Density of states near the Fermi level, volume per atom and formation energy for a set of crystals of space group C2/m

Below are 11 crystals of space group C2/m with their density of states near the Fermi level, volume per atom and formation energy. I computed every value in VASP at the PBE level.

```
crystal    DOS within 0.2 eV of the Fermi level (states/eV per atom)  volume per atom (Å³)  formation energy (eV/atom)
Cu6Pt                                                           0.33                 12.62                     −0.0569
Al5Co2Rh3                                                       0.36                 12.82                     −0.8673
AlCuIr                                                          0.53                 13.57                     −0.3728
Ni2WMo2                                                         0.68                 13.95                      0.0847
Al2Cu                                                           0.30                 14.65                     −0.0913
CuAu4                                                           0.28                 16.84                     −0.0156
Ni3Se4                                                          0.58                 16.86                     −0.2819
LaYRu4As4                                                       0.44                 18.36                     −0.7218
Mg4ZnPd                                                         0.28                 18.69                     −0.2984
Sr2ZrAs4C                                                       0.51                 21.73                     −0.1046
In2Au3Sn                                                        0.41                 23.00                     −0.0913
```

I could not find a clear link between the density of states near the Fermi level and the formation energy in these data. With PBE, calculated volumes are usually a bit too large, so the densities come out a bit too low.